Calculations with PBEsol, run in GPAW, supplied the maximum atomic spin moment and maximum gap near the Fermi level of the 8 fluorine-doped crystals collected in the table below.

```
crystal    crystal structure                            defect  max. spin moment of an atom (μB)  max. gap near the Fermi level (eV)
YIO                        –  F-doped, sheet, cell of 24 atoms                              0.05                                 3.5
VBO4                     I-4         F-doped, cell of 24 atoms                              0.81                                 2.6
ZrHfGe2O8                I-4         F-doped, cell of 24 atoms                              0.23                                 2.6
TiSi3O8                 Immm         F-doped, cell of 36 atoms                              0.28                                 1.9
SiGeN2O                   Cc         F-doped, cell of 30 atoms                              0.22                                 1.8
SiGeO4                  P2_1         F-doped, cell of 24 atoms                              0.22                                 1.8
MnP2O6                 P-31m         F-doped, cell of 27 atoms                              4.21                                 1.7
C                    diamond         F-doped, cell of 32 atoms                              0.11                                 1.3
```

In this set of crystals, the maximum atomic spin moment does not appear to depend in any clear way on the maximum gap near the Fermi level. Of all the crystals listed, F-doped YIO has the largest maximum gap near the Fermi level, namely 3.5 eV, and F-doped C the smallest, namely 1.3 eV.